This table holds calculated formation energy and minimum direct gap of 12 crystals of four elements. Method: r2SCAN, program: GPAW 26.7.0.

| crystal | formation energy (eV/atom) | minimum direct gap (eV) |
|---|---|---|
| Ba3SrZr2O8 (Amm2) | −3.364 | 3.7 |
| NaAs3H2O9 (P-1) | −1.312 | 3.6 |
| HfTi2Pb3O9 (Pmm2) | −2.593 | 2.6 |
| CsPbBr2Cl (P4/mmm) | −1.651 | 2.0 |
| YScAlN3 (C2/m) | −1.667 | 1.6 |
| PtSnSeS3 (Ima2) | −0.484 | 1.0 |
| B4SbAsP2 (Pmm2) | −0.104 | 0.9 |
| Zn3Cd3Te5S (P3m1) | −0.580 | 0.9 |
| Sc2AlInN4 (P4mm) | −1.301 | 0.8 |
| Pb6TeSe3S2 (P2) | −0.626 | 0.7 |
| ZnCdHg2Te4 (Pmm2) | −0.388 | 0.4 |
| MgCd2Hg3Te6 (P3m1) | −0.474 | 0.3 |

The formation energy is highest for B4SbAsP2, at −0.104 eV/atom, and lowest for Ba3SrZr2O8, at −3.364 eV/atom. Where the formation energy is higher, the minimum direct gap is usually smaller. Compare PtSnSeS3 and Sc2AlInN4: the formation energy is higher for PtSnSeS3 (−0.484 eV/atom, against −1.301 eV/atom), but the minimum direct gap is larger (1.0 eV, against 0.8 eV). With almost equal formation energy (−1.312 eV/atom and −1.301 eV/atom), NaAs3H2O9 and Sc2AlInN4 still differ in minimum direct gap, at 3.6 eV and 0.8 eV. The 3 crystals that contain oxygen have a mean formation energy of −2.423 eV/atom, the others one of −0.808 eV/atom.